For 7 crystals of space group P4/mmm I calculated the maximum zone-centre phonon frequency without LO shift, density, formation energy and effective hole mass with PBEsol, using GPAW 26.7.0. The results are in the table.

```
crystal    max. phonon at Γ, no LO shift (cm⁻¹)  density (g/cm³)  formation energy (eV/atom)  hole mass (mₑ)
Na2SnPbI6                                125.27              4.0                       -0.83            0.05
CaMgS2                                   322.16              2.6                       -1.79            0.44
CsMg4P3                                  356.07              2.7                       -0.66            1.25
Li6BiAs                                  410.21              4.1                       -0.61            0.27
Rb4HCl3                                  537.18              2.8                       -1.53            1.84
Sr2TiPbO6                                768.49              6.5                       -2.42            1.23
SrTi2SnO6                                792.85              5.6                       -2.75            0.44
```

Sorting by density roughly sorts by maximum zone-centre phonon frequency without LO shift too, since higher densities tend to come with higher maximum zone-centre phonon frequencies without LO shift. An exception is Na2SnPbI6: its density is higher than that of CsMg4P3 (4.0 g/cm³ against 2.7 g/cm³), yet its maximum zone-centre phonon frequency without LO shift is lower (125.27 cm⁻¹ against 356.07 cm⁻¹).